### Crystals of two elements, density and volume per atom

I ran PET-OMAD-S calculations in UPET for 11 crystals of two elements, and the table collects their density and volume per atom. Mean atomic masses are not from the calculations but from the formulas.

| crystal | structure | density (g/cm³) | volume per atom (Å³) | mean atomic mass (u) |
|---|---|---|---|---|
| ZrTe | Pnma | 7.62 | 23.8 | 109.4 |
| PdSe | zinc blende | 7.03 | 21.9 | 92.7 |
| TiSn | WC type | 4.94 | 28.0 | 83.3 |
| WSi2 | fluorite | 8.06 | 16.5 | 80.0 |
| P2Se5 | Fdd2 | 3.87 | 28.0 | 65.3 |
| Sb4N5 | I4/m | 6.98 | 14.7 | 61.9 |
| Al2Cu | P4/mmm | 4.11 | 15.8 | 39.2 |
| Al2Cu | Cmmm | 4.61 | 14.1 | 39.2 |
| TiAl4 | R-3m | 3.19 | 16.2 | 31.2 |
| TiAl4 | C2/m | 3.19 | 16.2 | 31.2 |
| Si3C5 | P3m1 | 3.32 | 9.0 | 18.0 |

Crystals with a higher mean atomic mass mostly have a larger volume per atom as well, though not in every case. One case against the trend: for PdSe the mean atomic mass is 92.7 u and the volume per atom is 21.9 Å³, for P2Se5 the mean atomic mass is 65.3 u and the volume per atom is 28.0 Å³. The higher mean atomic mass here comes with the smaller volume per atom.